The table below lists the change in volume per atom and distance to the site's neighbours of 12 point defects in crystals that contain selenium. I calculated all values with PBE+D3(BJ) in VASP 6.6.1.

```
crystal,crystal structure,defect,change in volume (%),mean distance to neighbours (Å)
Ga2Hg2TeSe3,P3m1,12.5% Cd,-0.099,2.566
PtSnSe2S2,P3m1,"Al-doped, cell of 24 atoms",-4.489,2.517
GaInSe2,P6_3mc,"6.25% P, −1.5% biaxial strain in the (0001) plane",-1.553,2.343
Se,P3_221,5.56% P,-3.237,2.317
Sn3Se4S2,Cm,"Sb-doped, cell of 27 atoms",-0.539,2.936
TaWTe2Se2,P3m1,"Sb-doped, cell of 24 atoms",-1.230,2.924
ZrTiSe2S2,P3m1,"12.5% As, −3% biaxial strain in the (0001) plane",-1.066,2.726
Sn4Se3S5,P3m1,"Sb-doped, cell of 36 atoms",-0.030,2.655
Mo4SeS7,P3m1,3.57% Br,0.712,2.637
NbWSe2S2,P3m1,25% Cl,-1.381,2.519
BiSbTe2Se,P2/m,12.5% I,1.631,3.189
Hf5Se2S8,P-3m1,"As-doped, cell of 45 atoms",-0.982,2.678
```

In most cases, the crystal with the larger distance to the site's neighbours also has the larger change in volume per atom. I note an exception in Sb-doped TaWTe2Se2 and Ga2Hg2TeSe3 with 12.5% Cd: Sb-doped TaWTe2Se2 has the larger distance to the site's neighbours (2.924 Å, against 2.566 Å for Ga2Hg2TeSe3 with 12.5% Cd), while its change in volume per atom of -1.230 % is smaller than the -0.099 % of Ga2Hg2TeSe3 with 12.5% Cd.

A further exception is Sb-doped Sn3Se4S2 against Mo4SeS7 with 3.57% Br: Sb-doped Sn3Se4S2 has the larger distance to the site's neighbours (2.936 Å versus 2.637 Å), but its change in volume per atom is smaller, at -0.539 % compared with 0.712 %. Of the crystals in the table, 3 contain tellurium. Their mean distance to the site's neighbours is 2.893 Å, against 2.592 Å for the remaining ones.